The table lists the ionisation energy, electron affinity and minimum direct gap of 8 films with (11-20) faces, calculated with r2SCAN in GPAW.

```
crystal          crystal structure             film  ionisation energy (eV)  electron affinity (eV)  minimum direct gap (eV)
Ge3Sn(11-20)                   R3m  4.2 Å, H-capped                   5.042                     3.1                      2.2
Zn3Te2Se(11-20)               P3m1            4.3 Å                   5.762                     2.9                      2.9
Ga2SbAs(11-20)                P3m1            4.2 Å                   5.546                     3.7                      1.8
KYS2(11-20)                   R-3m            4.1 Å                   5.561                     2.0                      3.6
SrGaSiH(11-20)                P3m1            4.2 Å                   3.932                     3.1                      1.3
ZnSiN2(11-20)                 P3m1            9.1 Å                   5.181                     3.7                      1.4
In3AsP2(11-20)                P3m1            4.2 Å                   5.512                     3.5                      2.1
Li2S(11-20)               P6_3/mmc            5.8 Å                   5.251                     1.8                      3.5
```

Crystals with a larger minimum direct gap mostly have a smaller electron affinity. The tendency does not hold for Ga2SbAs(11-20) and SrGaSiH(11-20). Although the minimum direct gap of Ga2SbAs(11-20) is larger (1.8 eV against 1.3 eV), its electron affinity is larger (3.7 eV against 3.1 eV).